The table lists the ionisation energy and minimum direct gap of 16 films with (100) faces that contain oxygen, calculated with HSE06 in VASP. All crystal structures had previously been relaxed using PBEsol.

<table>
<tr><th>crystal</th><th>crystal structure</th><th>film</th><th>ionisation energy (eV)</th><th>minimum direct gap (eV)</th></tr>
<tr><td>ThZrAg2P2O2(100)</td><td>–</td><td>8 Å, Zr at the surface</td><td>4.2</td><td>0.8</td></tr>
<tr><td>Mg4ZnO5(100)</td><td>–</td><td>9 Å, Mg at the surface</td><td>5.2</td><td>1.2</td></tr>
<tr><td>Y2TeO2(100)</td><td>I4/mmm</td><td>7.8 Å</td><td>3.3</td><td>1.4</td></tr>
<tr><td>MgZnO2(100)</td><td>Pmmn</td><td>7.5 Å</td><td>5.7</td><td>2.1</td></tr>
<tr><td>AgIO4(100)</td><td>I-42m</td><td>5.2 Å</td><td>8.0</td><td>2.6</td></tr>
<tr><td>TiGeO4(100)</td><td>Cmmm</td><td>9.6 Å</td><td>8.6</td><td>2.7</td></tr>
<tr><td>BaBiBrO2(100)</td><td>I4mm</td><td>8.1 Å</td><td>5.5</td><td>3.0</td></tr>
<tr><td>SnO2(100)</td><td>rutile</td><td>4.8 Å</td><td>9.2</td><td>3.5</td></tr>
<tr><td>SiGeO4(100)</td><td>Cmmm</td><td>12.1 Å</td><td>9.3</td><td>4.7</td></tr>
<tr><td>HfTiO4(100)</td><td>I-4m2</td><td>7.8 Å</td><td>7.9</td><td>5.0</td></tr>
<tr><td>KLaTiO4(100)</td><td>P4/nmm</td><td>3.8 Å</td><td>6.2</td><td>5.1</td></tr>
<tr><td>HfO2(100)</td><td>–</td><td>7 Å, O at the surface</td><td>6.8</td><td>5.3</td></tr>
<tr><td>GeO2(100)</td><td>P4_32_12</td><td>5.0 Å</td><td>9.7</td><td>5.4</td></tr>
<tr><td>ZrTiO4(100)</td><td>Pmn2_1</td><td>5.8 Å</td><td>8.6</td><td>5.7</td></tr>
<tr><td>Al2O3(100)</td><td>C2/m</td><td>11.5 Å</td><td>8.2</td><td>6.2</td></tr>
<tr><td>SiO2(100)</td><td>P4_12_12</td><td>7.6 Å</td><td>9.4</td><td>7.4</td></tr>
</table>

Among these crystals, the minimum direct gap is largest for SiO2(100) (7.4 eV) and smallest for ThZrAg2P2O2(100) (0.8 eV). As a tendency, the ionisation energy increases with the minimum direct gap.

Compared with TiGeO4(100), KLaTiO4(100) goes against the tendency. Its minimum direct gap is larger (5.1 eV against 2.7 eV), but its ionisation energy is lower (6.2 eV against 8.6 eV). Although HfO2(100) and GeO2(100) are close in minimum direct gap (5.3 eV against 5.4 eV), their ionisation energies are 6.8 eV and 9.7 eV.